The table below lists the calculated band gap and formation energy of 14 crystals of space group P1. All values were obtained with PBEsol in Quantum ESPRESSO 7.5.

```json
[
  {"crystal": "SiGeC2O8", "band gap (eV)": 4.7, "formation energy (eV/atom)": -1.60},
  {"crystal": "HfSiGeO6", "band gap (eV)": 4.5, "formation energy (eV/atom)": -2.62},
  {"crystal": "CsAlSiO4", "band gap (eV)": 4.0, "formation energy (eV/atom)": -2.80},
  {"crystal": "Al5Ga3C2O8", "band gap (eV)": 3.4, "formation energy (eV/atom)": -1.95},
  {"crystal": "HfSi2Ge2Sn3O16", "band gap (eV)": 3.0, "formation energy (eV/atom)": -2.01},
  {"crystal": "Sc2Al2GaInN6", "band gap (eV)": 2.0, "formation energy (eV/atom)": -1.06},
  {"crystal": "GeSnSeS3", "band gap (eV)": 1.7, "formation energy (eV/atom)": -0.31},
  {"crystal": "Al2GaAs2P", "band gap (eV)": 1.3, "formation energy (eV/atom)": -0.42},
  {"crystal": "ScGa4In3N8", "band gap (eV)": 1.0, "formation energy (eV/atom)": -0.49},
  {"crystal": "Mg2Zn4CdSnO8", "band gap (eV)": 0.9, "formation energy (eV/atom)": -1.63},
  {"crystal": "Zn4Te2SeS", "band gap (eV)": 0.9, "formation energy (eV/atom)": -0.52},
  {"crystal": "Si3GeAs4O2", "band gap (eV)": 0.7, "formation energy (eV/atom)": -0.61},
  {"crystal": "ZrCdAu6SeS5", "band gap (eV)": 0.5, "formation energy (eV/atom)": -0.28},
  {"crystal": "AuPtGe7Sn", "band gap (eV)": 0.0, "formation energy (eV/atom)": -0.05}
]
```

The formation energy ranges from -2.80 eV/atom for CsAlSiO4 up to -0.05 eV/atom for AuPtGe7Sn. The band gap and the formation energy largely run against each other, so a larger band gap mostly comes with a lower formation energy. Compare GeSnSeS3 with Si3GeAs4O2. The band gap is larger for GeSnSeS3 (1.7 eV against 0.7 eV), but the formation energy of GeSnSeS3 is higher (-0.31 eV/atom against -0.61 eV/atom). The same kind of exception also appears for SiGeC2O8 and HfSi2Ge2Sn3O16, where the larger band gap belongs to SiGeC2O8 (4.7 eV against 3.0 eV) and yet the formation energy of SiGeC2O8 is higher, at -1.60 eV/atom compared with -2.01 eV/atom for HfSi2Ge2Sn3O16. It is usual for PBEsol to give band gaps that are smaller than those found by measurement.